Calculated data: maximum zone-centre phonon frequency without LO shift and bulk modulus of 6 crystals with the antifluorite structure. Method: LDA. Program: Quantum ESPRESSO.

```
crystal,"max. phonon at Γ, no LO shift (cm⁻¹)",bulk modulus (GPa)
Li2O,561.86,94.20
Mg2Si,287.19,59.19
Na2O,309.98,57.54
K2O,239.32,38.47
Na2Se,183.99,28.80
K2Se,136.38,20.74
```

For maximum zone-centre phonon frequency without LO shift, the top value is 561.86 cm⁻¹, for Li2O. The bottom value is 136.38 cm⁻¹, for K2Se. Maximum zone-centre phonon frequency without LO shift and bulk modulus tend to rise together. Where the maximum zone-centre phonon frequency without LO shift is higher, the bulk modulus is mostly higher.

An example that breaks the trend is Na2O, whose maximum zone-centre phonon frequency without LO shift of 309.98 cm⁻¹ is higher than the 287.19 cm⁻¹ of Mg2Si, but whose bulk modulus of 57.54 GPa is lower than the 59.19 GPa of Mg2Si. The 3 crystals that contain oxygen have a mean maximum zone-centre phonon frequency without LO shift of 370.39 cm⁻¹. The others have a mean maximum zone-centre phonon frequency without LO shift of 202.52 cm⁻¹. The series Li2O 561.86 cm⁻¹, Na2O 309.98 cm⁻¹, K2O 239.32 cm⁻¹ replaces one element by the next one down its group. The maximum zone-centre phonon frequency without LO shift decreases every time.